Here you find 9 crystals of space group P3m1 that contain oxygen with their density and minimum optical phonon frequency, each calculated with PBE in SIESTA.

```
crystal	density (g/cm³)	min. optical phonon at Γ (cm⁻¹)
MgZn3O4	4.79	73
GaCuO2	5.41	59
LaScO3	5.42	127
ZnCuO2	5.54	81
ZnSnO2	5.66	53
Zn3CdO4	5.73	36
ZnCdO2	5.98	78
MgHg3O4	8.59	-26
NbWCO	9.80	86
```

LaScO3 has the highest minimum optical phonon frequency in the table, 127 cm⁻¹, and MgHg3O4 has the lowest, −26 cm⁻¹. In this table the minimum optical phonon frequency does not follow the density in any clear way. GaCuO2 and LaScO3 have nearly the same density (5.41 g/cm³ and 5.42 g/cm³) but clearly different minimum optical phonon frequencies: 59 cm⁻¹ and 127 cm⁻¹. In this table, a negative frequency stands for an imaginary one. An imaginary frequency tells you that the structure is not stable in this form.